Calculations with rVV10 in VASP gave the band gaps shown here. The table contains 8 crystals that contain scandium. Atomic positions and cells were relaxed beforehand with PBE. The mean atomic mass is not a result of the calculations. It follows from the formula.

```
crystal       structure  mean atomic mass (u)  band gap (eV)
ScAl2GaIn2N6         Cm                 40.19            1.6
Sc2InN3           P-3m1                 41.13            1.0
Sc3GaIn2N6         P31m                 43.19            1.4
YSc2In2N5          C2/m                 47.85            1.4
YScInN3            Imm2                 48.45            1.2
ScZr3Si4           Imm2                 53.87            0.0
Sc2GeTe2Se2        Imm2                 82.24            0.4
Sc2Pb2P2C         P-6m2                 82.61            0.0
```

Split the table by whether the crystals contain indium. The 5 that do have a mean band gap of 1.3 eV. The others average 0.1 eV. Crystals with a higher mean atomic mass mostly have a smaller band gap. This is a tendency, and exceptions occur. YSc2In2N5 and Sc2InN3 form an exception. The mean atomic mass of YSc2In2N5 is 47.85 u, against 41.13 u for Sc2InN3. The band gap of YSc2In2N5 is 1.4 eV, which is larger than the 1.0 eV of Sc2InN3.